The table below gives the formation energy, lattice parameter c and basal-plane product of resistivity and mean free path of 17 crystals of space group R3m, calculated with r2SCAN in VASP 6.6.1.

| crystal | formation energy (eV/atom) | c (Å) | basal-plane product of resistivity and mean free path (×10⁻¹⁶ Ω m²) |
|---|---|---|---|
| TiMoC | -0.48 | 14.297 | 15.648 |
| TiTaC | -0.68 | 14.625 | 11.762 |
| TiNbC | -0.66 | 14.657 | 11.718 |
| VWCN | -0.43 | 14.819 | 6.960 |
| VWCO | -0.77 | 14.932 | 6.529 |
| TaSiC2 | -0.02 | 16.596 | 16.973 |
| NbSiC2 | 0.02 | 16.622 | 15.365 |
| MoSiC2 | 0.21 | 16.692 | 15.342 |
| WSiC2 | 0.24 | 16.771 | 13.299 |
| Hf2CN | -1.19 | 17.036 | 17.119 |
| VWCS | -0.39 | 17.069 | 7.735 |
| WGeC2 | 0.57 | 17.159 | 13.875 |
| VWPC | -0.33 | 17.398 | 10.654 |
| AlInSbN | -0.11 | 19.570 | 33.061 |
| Hf2PC | -0.65 | 19.612 | 19.778 |
| TiWMoC2 | -0.28 | 22.115 | 11.892 |
| TaWMoC2 | -0.16 | 22.143 | 11.074 |

There is no evident trend linking the formation energy to the basal-plane product of resistivity and mean free path across these entries. The largest basal-plane product of resistivity and mean free path in the table belongs to AlInSbN (33.061 ×10⁻¹⁶ Ω m²). The smallest basal-plane product of resistivity and mean free path belongs to VWCO (6.529 ×10⁻¹⁶ Ω m²). A near match in basal-plane product of resistivity and mean free path, 16.973 ×10⁻¹⁶ Ω m² for TaSiC2 and 17.119 ×10⁻¹⁶ Ω m² for Hf2CN, does not carry over to the formation energy, which is -0.02 eV/atom and -1.19 eV/atom respectively. The 4 crystals that contain vanadium have a mean basal-plane product of resistivity and mean free path of 7.970 ×10⁻¹⁶ Ω m², against 15.916 ×10⁻¹⁶ Ω m² for the rest.